**The shear modulus and net spin moment per atom of crystals that contain manganese**

This table contains the shear modulus and net spin moment per atom of 6 crystals that contain manganese. All values were obtained from calculations with LDA in VASP 6.6.1.

| crystal | shear modulus (GPa) | net moment per atom (μB) |
|---|---|---|
| Sr2TiMnO6 (P4/mmm) | 126.5 | 0.300 |
| MnZn2Ni (P4/mmm) | 54.9 | 0.609 |
| MnCrAl2 (Heusler) | 76.3 | 1.050 |
| MnCo2Si (Heusler) | 119.4 | 1.245 |
| MnCo2Ge (Heusler) | 104.6 | 1.249 |
| MnFe (CsCl type) | 111.7 | 1.425 |

For the crystals considered here, the shear modulus and the net spin moment per atom vary largely independently of each other. The shear modulus ranges from 54.9 GPa for MnZn2Ni to 126.5 GPa for Sr2TiMnO6.